Mean nearest-neighbour distance and minimum direct gap for a set of crystals of space group Fm-3m

Calculated values of mean nearest-neighbour distance and minimum direct gap are reported here for 9 crystals of space group Fm-3m. All calculations used LAK as implemented in VASP.

| crystal | mean nearest-neighbour distance (Å) | minimum direct gap (eV) |
|---|---|---|
| Cs2AgBiCl6 | 2.946 | 3.4 |
| Rb2SnBr6 | 2.892 | 1.8 |
| RbK2ScCl6 | 2.821 | 4.8 |
| K2SnCl6 | 2.684 | 3.1 |
| Ba2TaAlO6 | 2.166 | 4.2 |
| Ca2TiPbO6 | 2.145 | 2.5 |
| Cs2NiF6 | 2.103 | 2.7 |
| Sr2AlSbO6 | 2.099 | 3.3 |
| MgGe2TeO6 | 2.090 | 2.6 |

Cs2AgBiCl6 has the largest mean nearest-neighbour distance, at 2.946 Å. MgGe2TeO6 has the smallest, at 2.090 Å. No clear relation between minimum direct gap and mean nearest-neighbour distance is seen in this table.